Results for crystals of space group I-4m2 that contain tellurium: lattice parameter a, longitudinal speed of sound and elastic constant C33

We report the calculated lattice parameter a, longitudinal speed of sound and elastic constant C33 of 14 crystals of space group I-4m2 that contain tellurium. All values come from Stillinger-Weber runs in LAMMPS.

| crystal | a (Å) | longitudinal speed of sound (km/s) | C33 (GPa) |
|---|---|---|---|
| Cd3TeS2 | 4.239 | 4.2 | 89 |
| Zn5Te2SeS2 | 4.073 | 5.1 | 103 |
| Zn2HgTe3 | 4.386 | 3.3 | 66 |
| Cd2HgTe2Se | 4.457 | 3.3 | 68 |
| Zn3TeS2 | 4.020 | 5.2 | 100 |
| Hg3TeS2 | 4.245 | 3.2 | 77 |
| Zn3TeSe2 | 4.112 | 4.6 | 97 |
| CdHg4Te5 | 4.571 | 2.9 | 58 |
| Cd2HgTe3 | 4.577 | 3.2 | 61 |
| Zn5TeSe2S2 | 4.018 | 5.0 | 106 |
| Zn5Te4Se | 4.240 | 4.0 | 83 |
| Hg5TeSe2S2 | 4.271 | 3.1 | 74 |
| ZnCd2Te3 | 4.490 | 3.5 | 65 |
| Hg5TeS4 | 4.195 | 3.4 | 83 |

In most cases, the lattice parameter a is smaller where the elastic constant C33 is higher. Compared with Hg5TeS4, Cd3TeS2 has a higher elastic constant C33, 89 GPa against 83 GPa, and nevertheless a larger lattice parameter a, 4.239 Å against 4.195 Å. The elastic constant C33 spans from 58 GPa for CdHg4Te5 to 106 GPa for Zn5TeSe2S2.